Films with (11-20) faces: band gap, ionisation energy and electron affinity

Using VASP 6.6.1 with vdW-DF-cx, we calculated the band gap, ionisation energy and electron affinity of 7 films with (11-20) faces. The results are tabulated here. Geometry relaxation had been carried out with PBE before these calculations.

```
crystal,crystal structure,film,band gap (eV),ionisation energy (eV),electron affinity (eV)
MgSnAs2(11-20),R3m,4.3 Å,1.238,5.48,4.239
LaYO3(11-20),P3m1,7.6 Å,2.432,4.30,1.871
BaGeF6(11-20),R-3m,7.5 Å,5.733,9.18,3.448
SrMgTeSe(11-20),R3m,8.7 Å,1.756,4.67,2.918
AlIn2P3(11-20),P3m1,8.2 Å,1.442,5.51,4.067
AlGa2Sb2As(11-20),P3m1,6.5 Å,0.196,4.95,4.751
CdS(11-20),NiAs type,15.3 Å,0.970,6.09,5.122
```

- Across the set, band gap spans 0.196 eV (AlGa2Sb2As(11-20)) to 5.733 eV (BaGeF6(11-20)).
- Where the band gap is larger, the electron affinity is usually smaller.
- For BaGeF6(11-20) and LaYO3(11-20), the trend is reversed: 5.733 eV against 2.432 eV in band gap, but 3.448 eV against 1.871 eV in electron affinity, so the electron affinity of BaGeF6(11-20) is larger.